We calculated the formation energy and shear modulus of 12 crystals that contain copper with PBEsol, running the unnamed code, and the values are set out in the table below.

| crystal | formation energy (eV/atom) | shear modulus (GPa) |
|---|---|---|
| CdCu2SnSeS3 (Cm) | -0.42 | 24.3 |
| HfCuN2 (I4_1/amd) | -0.75 | 84.4 |
| Ba2Cu3O5 (Cmmm) | -1.47 | 47.0 |
| Ba2CuTeO6 (I4/mmm) | -1.85 | 38.1 |
| Ga2CuAgTe2Se2 (C2) | -0.31 | 22.4 |
| FeCu3 (Cu3Au type) | 0.24 | 38.0 |
| Cd3Cu (Cu3Au type) | 0.09 | 18.4 |
| Ti4Al3CoCu8 (P4/mmm) | -0.13 | 57.1 |
| Ga2CuAgTeSe3 (P1) | -0.37 | 23.3 |
| TaAlNiCu (P4mm) | -0.28 | 67.5 |
| Ni5CuSn6 (P-3m1) | -0.27 | 50.2 |
| Cs2CuAgO2 (C2/m) | -0.87 | 5.9 |

Between the formation energy and the shear modulus, no clear relation could be made out for these crystals. The highest formation energy in the table was that of FeCu3, 0.24 eV/atom, and the lowest was that of Ba2CuTeO6, -1.85 eV/atom. Crystals that contain oxygen, of which there were 3, had a mean formation energy of -1.40 eV/atom, compared with -0.24 eV/atom for all others.